Lattice parameter a, Debye temperature, Poisson's ratio and shear modulus of crystals with the rock-salt structure

The lattice parameter a, Debye temperature, Poisson's ratio and shear modulus below are computed values. We got them with PBE in VASP, for 13 crystals with the rock-salt structure.

| crystal | a (Å) | elastic Debye temperature (K) | Poisson's ratio | shear modulus (GPa) |
|---|---|---|---|---|
| TlBr | 6.7730 | 101.93 | 0.323 | 7 |
| LaBi | 6.6559 | 182.43 | 0.267 | 26 |
| LaAs | 6.1925 | 276.09 | 0.246 | 40 |
| LaP | 6.0490 | 323.56 | 0.244 | 45 |
| YSe | 5.7701 | 264.16 | 0.330 | 30 |
| CuO | 4.2457 | 354.98 | 0.409 | 34 |
| LaS | 5.8779 | 304.16 | 0.285 | 41 |
| GaN | 4.2733 | 682.18 | 0.226 | 139 |
| YAs | 5.8268 | 345.14 | 0.226 | 51 |
| HfP | 5.2326 | 363.51 | 0.270 | 80 |
| LaSb | 6.5457 | 220.25 | 0.264 | 29 |
| TiAs | 5.1905 | 413.92 | 0.276 | 61 |
| EuSe | 6.0965 | 235.88 | 0.208 | 32 |

Now compare the lattice parameter a with the Debye temperature. A larger lattice parameter a mostly comes with a lower Debye temperature. But look at LaP and YSe. LaP has the larger lattice parameter a, 6.0490 Å against 5.7701 Å. Yet its Debye temperature is higher: 323.56 K against 264.16 K. Another exception is TiAs and CuO. Of the two, TiAs has the larger lattice parameter a, 5.1905 Å to 4.2457 Å. Yet the Debye temperature of TiAs is higher, 413.92 K to 354.98 K.